Below are the change in volume per atom and density of states near the Fermi level of 6 point defects in crystals that contain cobalt, each obtained from a WC calculation in SIESTA.

| crystal | crystal structure | defect | change in volume (%) | DOS within 0.4 eV of the Fermi level (states/eV per atom) |
|---|---|---|---|---|
| LiCo6P4 | P-6m2 | 12.5% Te | 5.54 | 0.64 |
| Co3Ni4Pt | P4/mmm | 25% Cu | 1.04 | 1.18 |
| MnAlCo2 | Heusler | 25% Ni | 1.56 | 0.51 |
| YCo2 | cubic Laves | 25% Sr | 2.74 | 1.24 |
| Co | P6_3/mmc | 25% Fe | 1.80 | 1.12 |
| Co3Ni2Cu | P-3m1 | 16.7% Fe | 0.61 | 1.03 |

YCo2 with 25% Sr has the highest density of states near the Fermi level in the table (1.24 states/eV per atom), and MnAlCo2 with 25% Ni has the lowest density of states near the Fermi level (0.51 states/eV per atom). Across these crystals, the change in volume per atom does not follow the density of states near the Fermi level in any clear way.